Table of lattice parameter a and Young's modulus for crystals of space group Pmm2 that contain selenium

For 9 crystals of space group Pmm2 that contain selenium, the lattice parameter a and Young's modulus were calculated at the PET-OMAD-S level using UPET. The results are collected in the following table.

| crystal | a (Å) | Young's modulus (GPa) |
|---|---|---|
| Cd8Te6SeS | 4.49 | 37.0 |
| Cd2Hg2Te2SeS | 4.41 | 34.4 |
| Mg2Hg2Te2SeS | 4.39 | 31.7 |
| In3AgSbAsSe2 | 4.38 | 45.7 |
| MgZnHg2Te2Se2 | 4.35 | 37.6 |
| Mg2CdHgSe4 | 4.28 | 35.9 |
| ZnCdTeSe | 4.25 | 49.0 |
| MgZn5Se6 | 4.01 | 65.6 |
| Zn6Te2SeS3 | 4.00 | 71.7 |

The lattice parameter a is largest for Cd8Te6SeS and smallest for Zn6Te2SeS3, at 4.49 Å and 4.00 Å respectively. The Young's modulus and the lattice parameter a tend to run in opposite directions: where the Young's modulus is higher, the lattice parameter a is usually smaller. An exception: Cd8Te6SeS has a higher Young's modulus than Mg2Hg2Te2SeS (37.0 GPa and 31.7 GPa), but the lattice parameter a of Cd8Te6SeS, 4.49 Å, is larger than that of Mg2Hg2Te2SeS, 4.39 Å. Likewise, In3AgSbAsSe2 has a higher Young's modulus than Mg2CdHgSe4, 45.7 GPa against 35.9 GPa, while the lattice parameter a of In3AgSbAsSe2 is larger than that of Mg2CdHgSe4, 4.38 Å against 4.28 Å. The mean lattice parameter a is 4.15 Å over the 4 crystals that contain zinc and 4.39 Å over the rest.